We have now calculated the density and mean nearest-neighbour distance for 8 crystals of space group Pmm2, using revTPSS in VASP 6.6.1, and the results are collected in the table.

```
crystal,density (g/cm³),mean nearest-neighbour distance (Å)
HfWC2,13.967,2.21
MgAlB2C2,2.523,1.85
Ti2PdPtSiGe,8.163,2.53
MgGaB2C2,3.624,1.86
TiPbSeO2,6.881,2.17
HfNb7C2N6,8.724,2.22
MgInB2C2,4.380,1.91
NaLiSb2Se4,5.035,2.80
```

On the whole, the density follows the mean nearest-neighbour distance upward, although some crystals may not fit the trend. A case that breaks the pattern is NaLiSb2Se4 next to HfWC2. Its mean nearest-neighbour distance is larger, 2.80 Å compared with 2.21 Å, and still its density is lower, 5.035 g/cm³ compared with 13.967 g/cm³.

For the 3 crystals that contain magnesium, the density comes to 3.509 g/cm³ on average, against 8.554 g/cm³ for the remaining ones. Compare HfWC2 and HfNb7C2N6. Their mean nearest-neighbour distance values, 2.21 Å and 2.22 Å, are nearly equal, whereas their density values, 13.967 g/cm³ and 8.724 g/cm³, are clearly apart.